Results for crystals of space group P-6m2 that contain nitrogen: elastic constant C11 and elastic constant C33

The table lists 11 crystals of space group P-6m2 that contain nitrogen with their elastic constant C11 and elastic constant C33. All values were calculated with PBE in the unnamed plane-wave code.

```
crystal    C11 (GPa)  C33 (GPa)
TaW2N3           629     693.75
WMo3N4           609     730.94
TaNbN2           607     626.27
TaNb2N3          588     775.95
HfTaN2           564     578.53
TiNb3C2N2        536     589.37
HfNb3C2N2        535     593.65
Nb3CN2           527     759.77
HfNbN2           525     566.54
HfVN2            468     577.96
HfMoN2           464     446.47
```

In general, a higher elastic constant C33 goes with a higher elastic constant C11. Compare TaNb2N3 with TaW2N3. The elastic constant C33 is 775.95 GPa for TaNb2N3 and 693.75 GPa for TaW2N3. The elastic constant C11 is 588 GPa for TaNb2N3 and 629 GPa for TaW2N3, so it is lower for the crystal with the higher elastic constant C33. The series HfVN2 577.96 GPa, HfNbN2 566.54 GPa, HfTaN2 578.53 GPa replaces one element by the next one down its group. The elastic constant C33 neither rises nor falls all the way. The 5 crystals that contain hafnium have a mean elastic constant C33 of 552.63 GPa. The others have a mean of 696.01 GPa.